The table below lists the calculated c-axis lattice thermal conductivity at 300 K, Debye temperature and bulk modulus of 6 crystals that contain mercury. All values were obtained with PBEsol in the unnamed plane-wave code.

```
crystal             c-axis lattice thermal conductivity at 300 K (W/(m K))  elastic Debye temperature (K)  bulk modulus (GPa)
MgHg4S5 (I-4m2)                                                          1                         179.22               59.45
Hg2SeS (I-42d)                                                           1                         154.69               55.71
Cd3HgTe2Se2 (P3m1)                                                       1                         157.03               45.62
TlAgHg2Te4 (I-42m)                                                       2                         138.37               41.47
Cd3Hg2Te5 (R3m)                                                          2                         149.48               41.58
HgS (wurtzite)                                                           2                         164.55               59.87
```

Of all the entries, HgS shows the highest bulk modulus and TlAgHg2Te4 the lowest: 59.87 GPa against 41.47 GPa. There is a general tendency for the bulk modulus to be higher where the Debye temperature is higher. One departure from the rule concerns MgHg4S5 and HgS. Although MgHg4S5 has the higher Debye temperature (179.22 K, compared with 164.55 K), its bulk modulus of 59.45 GPa is lower than the 59.87 GPa of HgS. A mean bulk modulus of 58.34 GPa is found for the 3 entries that contain sulfur, compared with 42.89 GPa for the rest.